**Density and volume per atom of crystals that contain aluminium: Calculated Values**

The table lists the density and volume per atom of 12 crystals that contain aluminium, calculated with MACE-MPA-0 in MACE.

| crystal | density (g/cm³) | volume per atom (Å³) |
|---|---|---|
| Ta2Al3Co (R-3m) | 9.37 | 14.81 |
| HfAlN (P31m) | 9.33 | 13.02 |
| Mn3Al2Re (Amm2) | 8.91 | 12.58 |
| Al3Ru4Mo (I4/mmm) | 8.62 | 14.00 |
| BaTaAlPbO6 (F-43m) | 8.41 | 12.81 |
| Al8CoNiCu4Pt2 (Fmm2) | 7.68 | 13.22 |
| Al3Ni5 (Cmmm) | 6.67 | 11.66 |
| MgHfAl2O6 (Pmma) | 6.01 | 9.75 |
| AlGaIn2Sb4 (R3m) | 5.13 | 32.91 |
| MgZnAlCuTe4 (I-4) | 4.74 | 30.25 |
| Al2SiSnO7 (Cm) | 4.09 | 11.54 |
| MgAlGaS4 (R3m) | 2.83 | 20.89 |

The largest volume per atom in the table belongs to AlGaIn2Sb4, at 32.91 Å³, and the smallest to MgHfAl2O6, at 9.75 Å³. In this table, the density and the volume per atom show no clear relation.

Mean atomic mass in u, divided by volume per atom in Å³ and multiplied by 1.6605, gives the density in g/cm³. A mean volume per atom of 11.37 Å³ holds for the 3 crystals that contain oxygen. The remaining ones average 18.15 Å³.